# Bulk modulus and mean nearest-neighbour distance for crystals of space group P4/mmm

For each of 13 crystals of space group P4/mmm, the file records the bulk modulus and mean nearest-neighbour distance as calculated with PBEsol using VASP.

| crystal | bulk modulus (GPa) | mean nearest-neighbour distance (Å) |
|---|---|---|
| CsKBr2 | 14 | 3.474 |
| CaSnTe2 | 44 | 3.150 |
| Te | 59 | 3.136 |
| GeSnSe2 | 61 | 2.885 |
| GaInAs2 | 76 | 2.782 |
| BaNa4S2Cl2 | 23 | 2.773 |
| TaRh | 262 | 2.771 |
| ScAlIr2 | 212 | 2.676 |
| ZrVSi2 | 126 | 2.547 |
| CoNi | 236 | 2.425 |
| ZrHfCN | 264 | 2.289 |
| HfMoC2 | 302 | 2.218 |
| NbAlC2 | 259 | 2.178 |

At 3.474 Å, the mean nearest-neighbour distance of CsKBr2 is the largest in the table, whereas that of NbAlC2, at 2.178 Å, is the smallest. As a rule, though not without exception, a larger mean nearest-neighbour distance is accompanied by a lower bulk modulus in this set. Te and BaNa4S2Cl2 go against this tendency. The mean nearest-neighbour distance of Te is larger (3.136 Å compared with 2.773 Å), but its bulk modulus, at 59 GPa, is higher than the 23 GPa of BaNa4S2Cl2. TaRh and ZrVSi2 also run against the trend. At 2.771 Å, the mean nearest-neighbour distance of TaRh is larger than that of ZrVSi2, which is 2.547 Å. Even so, TaRh has the higher bulk modulus: 262 GPa, compared with 126 GPa for ZrVSi2.